Table of maximum zone-centre phonon frequencies without LO shift for crystals that contain indium

This table holds calculated maximum zone-centre phonon frequencies without LO shift for 14 crystals that contain indium. The method was PBEsol, run in the unnamed plane-wave code. The mean atomic mass comes from the formula alone. No calculation is needed for it.

\begin{tabular}{lrr}
\hline
crystal & max. phonon at Γ, no LO shift (cm⁻¹) & mean atomic mass (u) \\
\hline
YInPt2Bi (P4/nmm) & 220.3 & 161 \\
In2AuBiSe2 (I-4m2) & 182.8 & 132 \\
LaIn (CsCl type) & 103.8 & 127 \\
Al2In3Sb5 (I-4m2) & 311.8 & 101 \\
Al3InSb4 (Pmm2) & 324.4 & 85 \\
InAgAsCl (P3m1) & 234.3 & 83 \\
InNiCu (I4mm) & 204.2 & 79 \\
Ti12In2TlSn (P-6m2) & 268.7 & 70 \\
AlIn3P4 (Cm) & 394.0 & 62 \\
Al2In4P3N3 (Cm) & 519.5 & 54 \\
Sc3InC (Pm-3m) & 450.6 & 52 \\
Sr3TaIn3Si2O14 (P321) & 944.8 & 46 \\
InBiC3N6 (R3c) & 2194.7 & 40 \\
Al3InP4 (Pmm2) & 437.6 & 40 \\
\hline
\end{tabular}

In maximum zone-centre phonon frequency without LO shift, InBiC3N6 leads the table with 2194.7 cm⁻¹. LaIn comes last with 103.8 cm⁻¹. In most pairs of crystals, the one with the higher maximum zone-centre phonon frequency without LO shift has the lower mean atomic mass.

Check Al2In3Sb5 and InNiCu for yourself. Al2In3Sb5 has the higher maximum zone-centre phonon frequency without LO shift (311.8 cm⁻¹, against 204.2 cm⁻¹ for InNiCu), yet its mean atomic mass (101 u) is higher than that of InNiCu (79 u). The crystals that contain bismuth number 3. They have a mean maximum zone-centre phonon frequency without LO shift of 865.9 cm⁻¹. For the rest it is 381.2 cm⁻¹.